Crystals of three elements: formation energy and mean nearest-neighbour distance

The table below lists the formation energy and mean nearest-neighbour distance of 16 crystals of three elements, all calculated with PBEsol in VASP.

| crystal | structure | formation energy (eV/atom) | mean nearest-neighbour distance (Å) |
|---|---|---|---|
| La3Zn2Ag | P-3m1 | -0.252 | 3.18 |
| InAlSb2 | Pmc2_1 | -0.078 | 2.70 |
| CuPtSn2 | P-3m1 | -0.354 | 2.66 |
| CeRh3B | Pm-3m | -0.735 | 2.26 |
| MgGeSb2 | R3m | 0.063 | 2.67 |
| NbIn2Ni9 | P4/mmm | -0.200 | 2.56 |
| InTlN2 | P3m1 | 0.393 | 2.19 |
| TiMo3N4 | C2/m | -0.941 | 2.13 |
| CaSc2Sn2 | P4mm | -0.286 | 2.88 |
| InAu2Sn | P4/mmm | -0.070 | 3.00 |
| MgZrHf2 | Pmm2 | 0.081 | 3.07 |
| CsSrBr3 | Pnma | -2.151 | 3.12 |
| Ta3SbS10 | Pmm2 | -0.436 | 2.39 |
| SiSn3O8 | C2 | -1.883 | 1.90 |
| ZnCN2 | R-3m | -0.056 | 1.47 |
| ErZrHf2 | Pmm2 | 0.055 | 3.13 |

The mean nearest-neighbour distance is largest for La3Zn2Ag, at 3.18 Å, and smallest for ZnCN2, at 1.47 Å. Knowing the mean nearest-neighbour distance of a crystal in this table tells us little about its formation energy. La3Zn2Ag and CsSrBr3 have nearly the same mean nearest-neighbour distance, 3.18 Å and 3.12 Å, but clearly different formation energies: -0.252 eV/atom and -2.151 eV/atom.